### Minimum direct gaps across crystals that contain hafnium

SIESTA calculations with revPBE gave the minimum direct gaps of the 10 crystals that contain hafnium set out in the table. The crystal structures had been relaxed beforehand with PBE. Unlike the other columns, the mean atomic mass is not a computed quantity but follows from the formula.

```
crystal,minimum direct gap (eV),mean atomic mass (u)
Zr2HfGeSe8 (P-42m),0.36,88.78
HfTiPb2O6 (P4/mmm),1.70,73.68
LiHf2BiO6 (P4/mmm),2.60,66.89
Hf3SnO8 (P-4m2),2.42,65.18
ZrHfO4 (I-4m2),4.21,55.62
HfGeO4 (Cmmm),1.43,52.52
Sr2HfTiO6 (Amm2),3.18,49.76
BaHfAl2O6 (Imm2),3.93,46.58
CaHfAl2O6 (Imm2),4.22,36.85
Mg4HfSiO8 (C2/m),3.44,30.84
```

Minimum direct gap runs from 0.36 eV for Zr2HfGeSe8 up to 4.22 eV for CaHfAl2O6. Minimum direct gap and mean atomic mass broadly run against each other here: a larger minimum direct gap usually comes with a lower mean atomic mass.

It does not hold for LiHf2BiO6 against HfGeO4: minimum direct gap 2.60 eV against 1.43 eV, but mean atomic mass 66.89 u against 52.52 u, so the mean atomic mass of LiHf2BiO6 is higher. The same happens with ZrHfO4 and Sr2HfTiO6. With 4.21 eV for ZrHfO4 against 3.18 eV for Sr2HfTiO6, ZrHfO4 has the larger minimum direct gap, and still its mean atomic mass (55.62 u) is higher than that of Sr2HfTiO6 (49.76 u).